For 11 crystals of four elements we calculated the maximum atomic spin moment, band gap on the k-point mesh and formation energy with PBE+U in VASP, and the results are gathered in the table below. Zero stands for any gap under 0.1 eV.

| crystal | max. spin moment of an atom (μB) | gap on the k-point mesh (eV) | formation energy (eV/atom) |
|---|---|---|---|
| KSrCoO3 (Cmce) | 2.87 | 1.75 | -2.08 |
| NiHgAs2O7 (C2/c) | 1.81 | 1.75 | -1.40 |
| RbVGe3O8 (Cm) | 1.85 | 1.47 | -2.20 |
| BaEu2WO6 (R-3) | 6.72 | 1.41 | -2.91 |
| NaCrAsO4 (P-1) | 3.72 | 1.28 | -1.94 |
| YNb2CoO8 (P2/c) | 3.09 | 1.20 | -2.87 |
| Li2V3CoO10 (Pm) | 2.94 | 1.04 | -2.15 |
| CsRb3MnO4 (P-1) | 2.96 | 0.94 | -1.65 |
| Ca2NiAsO6 (I4/m) | 1.73 | 0.00 | -2.23 |
| Cr3NiP4O16 (Pm) | 2.92 | 0.00 | -2.42 |
| LiNi2Rh3O8 (Cm) | 1.79 | 0.00 | -1.33 |

NiHgAs2O7 and LiNi2Rh3O8 match closely in maximum atomic spin moment (1.81 μB versus 1.79 μB) but are well apart in band gap on the k-point mesh, where NiHgAs2O7 has 1.75 eV and LiNi2Rh3O8 has 0.00 eV. Knowing the maximum atomic spin moment of a crystal here does not tell you much about its band gap on the k-point mesh, since the two are not related in any obvious way.